Listed below are the outward shift of the neighbours, maximum shift of a host atom, maximum atomic spin moment and maximum gap near the Fermi level of 14 silicon vacancies. All values are calculated, with PBEsol as the method and VASP 6.6.1 as the program.

```
crystal    crystal structure                                                               defect  mean outward shift of neighbours (Å)  max. shift of a host atom (Å)  max. spin moment of an atom (μB)  max. gap near the Fermi level (eV)
Si3N4                  I-43d                                         Si vacancy, cell of 27 atoms                                 0.121                            0.2                               0.4                               3.300
SnSiO4                  Cmmm  Si vacancy, +2% biaxial strain in the (001) plane, cell of 23 atoms                                 0.221                            0.4                               0.5                               1.979
SiO2                  P3_121                                         Si vacancy, cell of 26 atoms                                -0.151                            0.5                               0.8                               3.826
Si3Bi4O12              I-43d                                         Si vacancy, cell of 37 atoms                                 0.218                            0.6                               0.6                               3.437
SrSiN2                P2_1/c                                         Si vacancy, cell of 31 atoms                                 0.249                            0.5                               0.5                               2.366
Si2GeN4               P2_1/m                           Si vacancy (site 2 of 2), cell of 27 atoms                                 0.101                            0.2                               0.7                               2.811
Si3Ge3N8                  C2                           Si vacancy (site 1 of 2), cell of 27 atoms                                 0.076                            0.2                               0.5                               2.168
Si2GeSnO8               Cmmm                                         Si vacancy, cell of 23 atoms                                 0.157                            0.3                               0.5                               2.556
Si4PbC5                  I-4                                         Si vacancy, cell of 29 atoms                                 0.231                            0.3                               0.3                               0.802
Si3GeO8                  P-4                           Si vacancy (site 2 of 2), cell of 23 atoms                                 0.085                            0.2                               0.7                               3.572
Ge2SiN4                I-42d                                         Si vacancy, cell of 27 atoms                                 0.059                            0.1                               0.5                               1.750
Si5GeN8                   Pm                           Si vacancy (site 2 of 5), cell of 27 atoms                                 0.065                            0.1                               0.7                               3.358
Zn2SiO4                I-42d                                         Si vacancy, cell of 27 atoms                                 0.161                            0.4                               0.6                               1.983
HfSi2GeO8                I-4                           Si vacancy (site 1 of 2), cell of 23 atoms                                 0.307                            0.4                               0.6                               2.744
```

The values of maximum gap near the Fermi level are bounded by those of the Si vacancy in SiO2 and the Si vacancy in Si4PbC5, at 3.826 eV and 0.802 eV respectively. On the whole, maximum atomic spin moment and maximum gap near the Fermi level move in the same direction across the table, although individual crystals depart from this. The comparison of the Si vacancy in Zn2SiO4 with the Si vacancy in Si3N4 runs against this tendency. Although the maximum atomic spin moment of the Si vacancy in Zn2SiO4 is larger, at 0.6 μB compared with 0.4 μB, its maximum gap near the Fermi level of 1.983 eV is smaller than the 3.300 eV of the Si vacancy in Si3N4.